### Calculated surface energy, mean nearest-neighbour distance and density of states near the Fermi level of films that contain molybdenum

Each row gives one of 10 films that contain molybdenum. The columns hold the surface energy, mean nearest-neighbour distance and density of states near the Fermi level, as calculated with PBEsol in the unnamed code.

```json
[
  {"crystal": "WMo(100)", "crystal structure": "C2/m", "film": "13.3 Å", "surface energy (J/m²)": 3.3, "mean nearest-neighbour distance (Å)": 2.67, "DOS within 0.2 eV of the Fermi level (states/eV per atom)": 0.70},
  {"crystal": "Ta3WMo2(010)", "crystal structure": "Amm2", "film": "6.4 Å", "surface energy (J/m²)": 3.7, "mean nearest-neighbour distance (Å)": 2.57, "DOS within 0.2 eV of the Fermi level (states/eV per atom)": 1.27},
  {"crystal": "AgMo(010)", "crystal structure": "P2_1/m", "film": "10.2 Å", "surface energy (J/m²)": 2.1, "mean nearest-neighbour distance (Å)": 2.54, "DOS within 0.2 eV of the Fermi level (states/eV per atom)": 0.66},
  {"crystal": "NbMoAs2(10-10)", "crystal structure": "P-3m1", "film": "11.5 Å", "surface energy (J/m²)": 1.6, "mean nearest-neighbour distance (Å)": 2.51, "DOS within 0.2 eV of the Fermi level (states/eV per atom)": 0.56},
  {"crystal": "Ni4Mo(100)", "crystal structure": "I4/m", "film": "11.3 Å", "surface energy (J/m²)": 3.2, "mean nearest-neighbour distance (Å)": 2.44, "DOS within 0.2 eV of the Fermi level (states/eV per atom)": 0.97},
  {"crystal": "MoP(11-20)", "crystal structure": "WC type", "film": "11.2 Å", "surface energy (J/m²)": 2.7, "mean nearest-neighbour distance (Å)": 2.41, "DOS within 0.2 eV of the Fermi level (states/eV per atom)": 0.73},
  {"crystal": "NaMoO2(11-20)", "crystal structure": "R-3m", "film": "7.1 Å", "surface energy (J/m²)": 1.3, "mean nearest-neighbour distance (Å)": 2.10, "DOS within 0.2 eV of the Fermi level (states/eV per atom)": 0.25},
  {"crystal": "HfMoCN(11-20)", "crystal structure": "P3m1", "film": "4.5 Å", "surface energy (J/m²)": 2.9, "mean nearest-neighbour distance (Å)": 2.07, "DOS within 0.2 eV of the Fermi level (states/eV per atom)": 0.77},
  {"crystal": "MoGeO2(11-20)", "crystal structure": "R-3m", "film": "5.6 Å", "surface energy (J/m²)": 1.1, "mean nearest-neighbour distance (Å)": 2.03, "DOS within 0.2 eV of the Fermi level (states/eV per atom)": 0.28},
  {"crystal": "MoGeC2(11-20)", "crystal structure": "P3m1", "film": "6.4 Å", "surface energy (J/m²)": 2.0, "mean nearest-neighbour distance (Å)": 1.93, "DOS within 0.2 eV of the Fermi level (states/eV per atom)": 0.31}
]
```

- The surface energy and the density of states near the Fermi level tend to rise together. Some crystals do not follow this.
- WMo(100) has a higher surface energy than HfMoCN(11-20), at 3.3 J/m² against 2.9 J/m². Yet its density of states near the Fermi level is lower, at 0.70 states/eV per atom against 0.77 states/eV per atom.
- The surface energy is highest for Ta3WMo2(010), with 3.7 J/m². It is lowest for MoGeO2(11-20), with 1.1 J/m².